The Young's modulus and elastic constant C33 below were calculated for 17 crystals of space group R3m with PBE, using the unnamed plane-wave code.

| crystal | Young's modulus (GPa) | C33 (GPa) |
|---|---|---|
| AlInCdO4 | 110 | 265.4 |
| GaIn3As2P2 | 78 | 112.4 |
| Ga2AsP | 112 | 145.7 |
| HfAlWC | 186 | 281.7 |
| Zr4SeS7 | 64 | 84.7 |
| ZnCdO2 | 71 | 192.7 |
| Ti2InNi2P | 168 | 225.5 |
| GaAlP2 | 122 | 162.9 |
| Al5AsP4 | 115 | 157.6 |
| Mg4Si3SnN8 | 177 | 292.6 |
| Al2GaIn2P5 | 101 | 143.4 |
| AlInSbP | 74 | 105.8 |
| TiZnCS | 72 | 101.3 |
| Cd3Hg2Se2S3 | 42 | 79.8 |
| GaInSbP | 75 | 105.2 |
| Al2Ga2SbAs3 | 90 | 121.0 |
| GaIn4Sb5 | 51 | 74.2 |

The highest elastic constant C33 belongs to Mg4Si3SnN8 (292.6 GPa), the lowest to GaIn4Sb5 (74.2 GPa). A higher elastic constant C33 tends to go with a higher Young's modulus. Compare ZnCdO2 with Al2Ga2SbAs3. With 192.7 GPa, ZnCdO2 has the higher elastic constant C33 (against 121.0 GPa), yet its Young's modulus of 71 GPa is lower than the 90 GPa of Al2Ga2SbAs3. The 3 crystals that contain sulfur have a mean elastic constant C33 of 88.6 GPa. The others average 170.4 GPa.